Gap between filled and empty levels and maximum shift of a host atom of fluorine interstitials in crystals that contain fluorine

I calculated the gap between filled and empty levels and maximum shift of a host atom of 9 fluorine interstitials in crystals that contain fluorine with PBEsol, using Quantum ESPRESSO, and the table lists the results.

| crystal | crystal structure | defect | gap between filled and empty levels (eV) | max. shift of a host atom (Å) |
|---|---|---|---|---|
| CaF2 | fluorite | F interstitial, cell of 25 atoms | 0.000 | 0.084 |
| LiAsF6 | R-3 | F interstitial, cell of 33 atoms | 1.338 | 0.441 |
| BaPbF6 | R-3m | F interstitial, +1.6% biaxial strain in the (0001) plane, cell of 25 atoms | 0.362 | 0.635 |
| Li4NF | I4_1/a | F interstitial, cell of 25 atoms | 0.000 | 0.701 |
| Rb4TiPtF12 | P-3m1 | F interstitial, cell of 37 atoms | 0.000 | 0.769 |
| NaF | rock salt | F interstitial, cell of 33 atoms | 1.379 | 0.882 |
| ZnF2 | P4_2/mnm | F interstitial, cell of 25 atoms | 0.481 | 0.928 |
| K4PtGeF12 | P-3m1 | F interstitial, cell of 37 atoms | 0.117 | 1.252 |
| TiNF | I4_1md | F interstitial, cell of 31 atoms | 0.000 | 1.273 |

Knowing the maximum shift of a host atom of a crystal in this table tells little about its gap between filled and empty levels.